The table lists the work function and density of states near the Fermi level of 11 films with (001) faces, all calculated with vdW-DF-cx in SIESTA 5.4.2. The crystal structures rest on a relaxation with PBEsol, carried out before the present calculations.

| crystal | crystal structure | film | work function (eV) | DOS within 0.2 eV of the Fermi level (states/eV per atom) |
|---|---|---|---|---|
| ScP(001) | rock salt | 15.8 Å | 4.426 | 0.131 |
| TiTa2N3(001) | I4/mmm | 19.5 Å | 2.794 | 0.421 |
| PdSn4(001) | Ccce | 6.4 Å | 4.055 | 0.469 |
| Nb4CrN5(001) | I4/mmm | 11.0 Å | 3.260 | 0.490 |
| Ni3Sn2Sb2(001) | C2/m | 5.1 Å | 4.196 | 0.574 |
| Ni2AuSn(001) | Cmcm | 8.6 Å | 4.655 | 0.699 |
| CoB(001) | Pnma | 7.8 Å | 5.052 | 0.719 |
| Co(001) | fcc | 19.3 Å | 4.461 | 1.160 |
| FeCo2(001) | Cmcm | 6.1 Å | 4.845 | 1.205 |
| NiCu(001) | C2/m | 8.5 Å | 4.645 | 1.244 |
| Ni5Pd(001) | P2/m | 6.1 Å | 5.039 | 1.914 |

Of all entries, CoB(001) shows the largest work function (5.052 eV), while TiTa2N3(001) shows the smallest (2.794 eV). On the whole, the density of states near the Fermi level grows with the work function: where the work function is larger, the density of states near the Fermi level is mostly higher too.

ScP(001) and Nb4CrN5(001) run against this trend: ScP(001) has the larger work function (4.426 eV against 3.260 eV), yet its density of states near the Fermi level is lower, 0.131 states/eV per atom against 0.490 states/eV per atom. ScP(001) and Co(001) have nearly the same work function, 4.426 eV and 4.461 eV, but their density of states near the Fermi level differs clearly: 0.131 states/eV per atom against 1.160 states/eV per atom. Averaged over the 3 crystals that contain cobalt, the work function comes to 4.786 eV, compared with 4.134 eV for the rest.